Using r2SCAN+rVV10 in VASP 6.6.1, we computed the electron affinity, minimum direct gap and ionisation energy of 7 films that contain titanium. The table summarizes what came out. The structures used here were first relaxed with PBEsol. The tabulated values were then calculated on those fixed structures.

| crystal | crystal structure | film | electron affinity (eV) | minimum direct gap (eV) | ionisation energy (eV) |
|---|---|---|---|---|---|
| HfTiO4(100) | C2 | 9.7 Å | 4.507 | 3.50 | 8.01 |
| TiGe2O6(001) | C2 | 5.8 Å | 4.495 | 2.99 | 7.49 |
| TiO2(001) | Pbcn | 12.2 Å | 4.404 | 2.83 | 7.22 |
| MgTi2GeO6(0001) | – | 9 Å, Ge at the surface | 3.782 | 2.95 | 6.52 |
| MgTiO3(0001) | – | 9 Å, Mg at the surface | 2.219 | 4.17 | 6.35 |
| MgTi2SnO6(0001) | – | 9 Å, Sn at the surface | 3.034 | 3.35 | 6.21 |
| SrMgTi2O6(0001) | – | 9 Å, Sr at the surface | 0.413 | 3.02 | 3.35 |

There is no clear connection here between electron affinity and minimum direct gap. Of the crystals listed, MgTiO3(0001) has the largest minimum direct gap (4.17 eV) and TiO2(001) has the smallest minimum direct gap (2.83 eV).